Table of density and elastic constant C11 for crystals of space group P3m1 that contain lead

This page collects 10 crystals of space group P3m1 that contain lead together with their density and elastic constant C11, which we calculated with PBE using the unnamed code. Unlike the other columns, the mean atomic mass comes straight from the formula rather than from the calculations.

| crystal | mean atomic mass (u) | density (g/cm³) | C11 (GPa) |
|---|---|---|---|
| Si3PbC4 | 42.44 | 5.72 | 358.50 |
| SiPbC2 | 64.83 | 7.50 | 267.73 |
| Si2Ge2PbC | 70.11 | 6.08 | 119.47 |
| GePbC2 | 75.96 | 8.18 | 237.09 |
| Si2Pb | 87.79 | 5.39 | 94.27 |
| Sn2PbTe2Se | 129.80 | 6.72 | 66.19 |
| Ge2Pb3C | 129.81 | 7.52 | 64.45 |
| SiPb3Se | 145.73 | 7.68 | 37.75 |
| Pb6TeSe5 | 147.14 | 6.44 | 42.99 |
| Si2SnPb5 | 151.36 | 6.91 | 49.18 |

On the whole, the elastic constant C11 runs against the mean atomic mass: where the mean atomic mass is higher, the elastic constant C11 tends to be lower. Si2SnPb5 and SiPb3Se break the pattern: Si2SnPb5 has the higher mean atomic mass of the two (151.36 u versus 145.73 u), and still its elastic constant C11 (49.18 GPa) is higher than that of SiPb3Se (37.75 GPa). The highest elastic constant C11 in the table belongs to Si3PbC4 (358.50 GPa), and the lowest to SiPb3Se (37.75 GPa).